**Table of distance to the site's neighbours and maximum gap near the Fermi level for point defects in crystals that contain arsenic**

I used VASP with PBEsol to calculate the distance to the site's neighbours and maximum gap near the Fermi level for 12 point defects in crystals that contain arsenic. The table gives the values I obtained.

| crystal | crystal structure | defect | mean distance to neighbours (Å) | max. gap near the Fermi level (eV) |
|---|---|---|---|---|
| LiAsO3 | R-3 | F-doped, cell of 40 atoms | 2.010 | 2.31 |
| B6As | R-3m | Si-doped, cell of 28 atoms | 2.042 | 1.93 |
| AlGa4AsP4 | R3m | Zn-doped, cell of 30 atoms | 2.347 | 1.10 |
| Ga5As3P2 | R3m | Al-doped, cell of 30 atoms | 2.411 | 0.93 |
| AgHgAsS3 | Cc | 25% Li | 2.492 | 1.00 |
| CsRbSiAs2 | Ima2 | Se-doped, cell of 30 atoms | 2.512 | 0.92 |
| Ga2InAs2P | Imm2 | 10% S | 2.518 | 0.40 |
| Al4Ga2AsP5 | Cm | Sn-doped, cell of 36 atoms | 2.537 | 1.32 |
| AlGaAsP | Pmm2 | 25% Se | 2.538 | 0.72 |
| Al3InAs3P | Cm | Cd-doped, cell of 32 atoms | 2.591 | 1.24 |
| SrCd2As2 | P-3m1 | Li-doped, cell of 30 atoms | 2.690 | 0.27 |
| AlInAsP | R3m | Pb-doped, cell of 28 atoms | 2.754 | 0.68 |

At the top of the range for maximum gap near the Fermi level is F-doped LiAsO3 with 2.31 eV, and at the bottom is Li-doped SrCd2As2 with 0.27 eV. Crystals with a larger distance to the site's neighbours mostly have a smaller maximum gap near the Fermi level, though this is a tendency and not a strict rule. An example that breaks the pattern is Sn-doped Al4Ga2AsP5 compared with Al-doped Ga5As3P2. Its distance to the site's neighbours (2.537 Å) is larger than that of Al-doped Ga5As3P2 (2.411 Å), and still its maximum gap near the Fermi level (1.32 eV) is larger than the 0.93 eV of Al-doped Ga5As3P2. A similar distance to the site's neighbours does not mean a similar maximum gap near the Fermi level here. Ga2InAs2P with 10% S and Sn-doped Al4Ga2AsP5 have distances to the site's neighbours of 2.518 Å and 2.537 Å, but maximum gaps near the Fermi level of 0.40 eV and 1.32 eV.